For 13 crystals of 5 elements, we calculated the bulk modulus and volume per atom with PET-OMAD-S in UPET 0.3.1, and the results are listed in the table.

\begin{tabular}{lrrr}
\hline
crystal & structure & bulk modulus (GPa) & volume per atom (Å³) \\
\hline
TaNb2VAs2P2 & Pmn2\_1 & 170.68 & 15.7 \\
Al2Ga2In4Sb5As3 & Pm & 49.20 & 29.2 \\
Zn2SnPbSb2As2 & Ama2 & 47.72 & 28.5 \\
Mg4Si2GeSnN8 & P1 & 152.62 & 11.7 \\
Al2Ga2SbAsP2 & Cm & 67.47 & 22.8 \\
LiLaCdSbAs & Pmmm & 51.80 & 23.3 \\
AlGaIn2Sb3As & Pm & 47.55 & 30.0 \\
Al2B4Sb2As3P & Cm & 93.47 & 17.7 \\
Zr2WMoSi4Ge4 & Pmc2\_1 & 150.92 & 15.4 \\
CuAgHgPbS4 & I-4 & 60.29 & 23.1 \\
Zr4HfTi2NbSi8 & Pm & 144.40 & 16.3 \\
Ga3InBi2SbP & Cm & 46.96 & 29.0 \\
Ti2NbVPdSi3 & Pmmm & 164.99 & 14.1 \\
\hline
\end{tabular}

Of all the crystals listed, AlGaIn2Sb3As has the largest volume per atom (30.0 Å³) and Mg4Si2GeSnN8 the smallest (11.7 Å³). As a rule, the crystals with a larger volume per atom have a lower bulk modulus, though the rule is not strict. TaNb2VAs2P2 and Mg4Si2GeSnN8 run against this: TaNb2VAs2P2 has the larger volume per atom (15.7 Å³ against 11.7 Å³), yet its bulk modulus is higher (170.68 GPa against 152.62 GPa). Among the crystals that contain indium, of which there are 3, the volume per atom averages 29.4 Å³. The rest of the table averages 18.9 Å³.